# Calculated maximum atomic spin moment and distance to the site's neighbours of bismuth-doped crystals

Calculations with r2SCAN, carried out in VASP, provide the maximum atomic spin moment and distance to the site's neighbours of the 8 bismuth-doped crystals listed below.

```
crystal   crystal structure                      defect  max. spin moment of an atom (μB)  mean distance to neighbours (Å)
Rb2SnCl6              Fm-3m  Bi-doped, cell of 36 atoms                             0.135                           2.5985
GeSnO4                I-4m2  Bi-doped, cell of 30 atoms                             0.189                           2.1659
ZnTe               wurtzite  Bi-doped, cell of 36 atoms                             0.279                           3.0568
K2S            antifluorite  Bi-doped, cell of 24 atoms                             0.349                           3.4805
CaSiO3     cubic perovskite  Bi-doped, cell of 40 atoms                             0.294                           2.0443
Si3GeO8                Cmmm  Bi-doped, cell of 24 atoms                             0.179                           2.2833
SiO2                 P3_221  Bi-doped, cell of 27 atoms                             0.307                           2.0937
Mg3SeS2                P3m1  Bi-doped, cell of 24 atoms                             0.353                           2.7845
```

The maximum atomic spin moment ranges from 0.135 μB for Bi-doped Rb2SnCl6 to 0.353 μB for Bi-doped Mg3SeS2. No clear relation between maximum atomic spin moment and distance to the site's neighbours is apparent in this table.